**Band gaps of crystals of space group Cmmm that contain silicon**

We calculated the band gaps of 10 crystals of space group Cmmm that contain silicon with revTPSS, using VASP, and collected the results in the table. The structures used here come from an earlier relaxation with PBE, a different method. The mean atomic mass column needs no calculation of the crystal. The formula fixes it.

```json
[
  {"crystal": "Si3GeO8", "band gap (eV)": 3.765, "mean atomic mass (u)": 24},
  {"crystal": "HfSi3O8", "band gap (eV)": 3.432, "mean atomic mass (u)": 33},
  {"crystal": "Si3SnO8", "band gap (eV)": 3.231, "mean atomic mass (u)": 28},
  {"crystal": "Si3CO8", "band gap (eV)": 2.050, "mean atomic mass (u)": 19},
  {"crystal": "SiGe3O8", "band gap (eV)": 2.042, "mean atomic mass (u)": 31},
  {"crystal": "TiSiO4", "band gap (eV)": 1.173, "mean atomic mass (u)": 23},
  {"crystal": "BaHfInSi2", "band gap (eV)": 0.000, "mean atomic mass (u)": 97},
  {"crystal": "HfSiSe4", "band gap (eV)": 0.000, "mean atomic mass (u)": 87},
  {"crystal": "HfTiSi2", "band gap (eV)": 0.000, "mean atomic mass (u)": 71},
  {"crystal": "BaTaInSi2", "band gap (eV)": 0.000, "mean atomic mass (u)": 98}
]
```

Where the band gap is larger, the mean atomic mass is usually lower. TiSiO4 and HfSi3O8 break the rule: HfSi3O8 has a larger band gap (3.432 eV against 1.173 eV) and still a higher mean atomic mass (33 u against 23 u). Likewise, Si3GeO8 has a larger band gap than Si3CO8 (3.765 eV and 2.050 eV), while its mean atomic mass is higher (24 u and 19 u). The 6 crystals that contain oxygen have a mean band gap of 2.615 eV, the others one of 0.000 eV.